### Crystals of four elements and their minimum direct gap and electronic permittivity

We calculated the minimum direct gap and electronic permittivity of 17 crystals of four elements with r2SCAN+D4. The runs were done in the unnamed code. The table shows the results.

```
crystal,minimum direct gap (eV),electronic relative permittivity
CuBC4N4 (P-43m),3.61,3.140
SiBPN4 (R3),5.24,3.551
LiMg2InS4 (I-42m),3.32,4.167
KMg2InS4 (I-42m),2.97,4.192
SrBiIO2 (Cmcm),3.77,4.512
Al4CN2O (I-42m),3.03,4.612
Mg2InAgS4 (I-42m),2.25,4.833
MgZnCd2S4 (Pm),2.25,4.935
AlAgSiS4 (I-4),3.49,5.008
Zn2GaPN4 (I-4),3.46,5.103
MgAlGaSe4 (I-4),2.97,5.396
La4TeSO4 (Cmmm),2.87,5.668
Ga4CN2O (I-42m),2.14,5.742
Be2GaCuS4 (I-42m),2.81,6.008
AlGaCu2S4 (I-4),1.77,6.662
Al4GaAsP4 (R3m),2.31,7.877
AlGa3As2P2 (Cm),1.73,9.580
```

The electronic permittivity ranges from 3.140 for CuBC4N4 to 9.580 for AlGa3As2P2. Crystals with a larger minimum direct gap mostly have a lower electronic permittivity. Compare AlAgSiS4 and KMg2InS4. AlAgSiS4 has a larger minimum direct gap, 3.49 eV against 2.97 eV. Yet its electronic permittivity is higher, 5.008 against 4.192. The trend likewise fails for MgAlGaSe4 and Mg2InAgS4. With 2.97 eV, MgAlGaSe4 has a larger minimum direct gap than Mg2InAgS4 at 2.25 eV. But MgAlGaSe4 has a higher electronic permittivity: 5.396 against 4.833. Split the table into the 7 crystals that contain gallium and the rest. The mean electronic permittivity is 6.624 for the first group and 4.462 for the second.